For 8 crystals of space group Cm that contain nitrogen, we calculated the density, mean nearest-neighbour distance, density of states near the Fermi level and formation energy with PBEsol, using VASP, and the results are collected in the table below.

| crystal | density (g/cm³) | mean nearest-neighbour distance (Å) | DOS within 0.2 eV of the Fermi level (states/eV per atom) | formation energy (eV/atom) |
|---|---|---|---|---|
| Al2B3SbN4 | 4.32 | 1.675 | 0.1 | −0.578 |
| TaNb2N3 | 10.63 | 2.210 | 0.1 | −1.373 |
| Ta2W3N5 | 15.83 | 2.182 | 0.4 | −0.716 |
| WMoN3F3 | 5.12 | 1.854 | 0.4 | −1.072 |
| TaMo2CN2 | 11.13 | 2.172 | 0.3 | −0.705 |
| VW3CN3 | 12.44 | 1.970 | 0.4 | −0.375 |
| Al2GaSb2N | 5.03 | 2.175 | 0.1 | −0.219 |
| TiWN | 11.47 | 2.065 | 0.4 | −1.010 |

Among these crystals, Ta2W3N5 has the highest density at 15.83 g/cm³, while Al2B3SbN4 has the lowest at 4.32 g/cm³. Crystals with a higher density of states near the Fermi level tend to have a higher density as well. The trend does not hold for WMoN3F3 and TaMo2CN2. Although the density of states near the Fermi level of WMoN3F3, 0.4 states/eV per atom, is higher than that of TaMo2CN2, 0.3 states/eV per atom, its density is lower, at 5.12 g/cm³ against 11.13 g/cm³.